I calculated the mean nearest-neighbour distance and density of 9 crystals of space group Cmcm with MACE-MPA-0, running MACE 0.3.16, and set out the values in the table below.

```
crystal    mean nearest-neighbour distance (Å)  density (g/cm³)
LaFe2AsN                                2.1048            7.802
ZrAl                                    2.7436            5.090
SrZnO2                                  2.1486            5.367
Sc3Co2Ge3                               2.5100            5.959
Sn2PbSeS2                               2.8968            6.073
BaCdSO                                  2.4700            5.506
CrPO4                                   1.6170            3.760
ZrCoH3                                  1.7429            6.482
Nb3N5                                   2.0161            5.475
```

I can see no clear relation between mean nearest-neighbour distance and density in this table. The 3 crystals that contain oxygen have a mean density of 4.878 g/cm³, the others one of 6.147 g/cm³.